Mean nearest-neighbour distance and maximum zone-centre phonon frequency without LO shift for a set of crystals of space group I4/mmm

Listed below are the calculated mean nearest-neighbour distance and maximum zone-centre phonon frequency without LO shift of 8 crystals of space group I4/mmm. The calculations were done with PBE in Quantum ESPRESSO.

| crystal | mean nearest-neighbour distance (Å) | max. phonon at Γ, no LO shift (cm⁻¹) |
|---|---|---|
| CdHg2 | 3.1957 | 65 |
| Hf2Cd | 3.0740 | 144 |
| Hf2Pd | 2.8943 | 168 |
| Ba4Sb2O | 3.0381 | 190 |
| Ba2ZrO4 | 2.2731 | 512 |
| Ca2ZnN2 | 2.0633 | 658 |
| SrO2 | 1.8838 | 888 |
| BaC2 | 1.8400 | 1859 |

The mean nearest-neighbour distance is largest for CdHg2 (3.1957 Å) and smallest for BaC2 (1.8400 Å). In most cases, a larger mean nearest-neighbour distance goes together with a lower maximum zone-centre phonon frequency without LO shift. A comparison of Ba4Sb2O with Hf2Pd runs against this tendency: Ba4Sb2O has a larger mean nearest-neighbour distance (3.0381 Å against 2.8943 Å), and yet its maximum zone-centre phonon frequency without LO shift, 190 cm⁻¹, is higher than the 168 cm⁻¹ of Hf2Pd.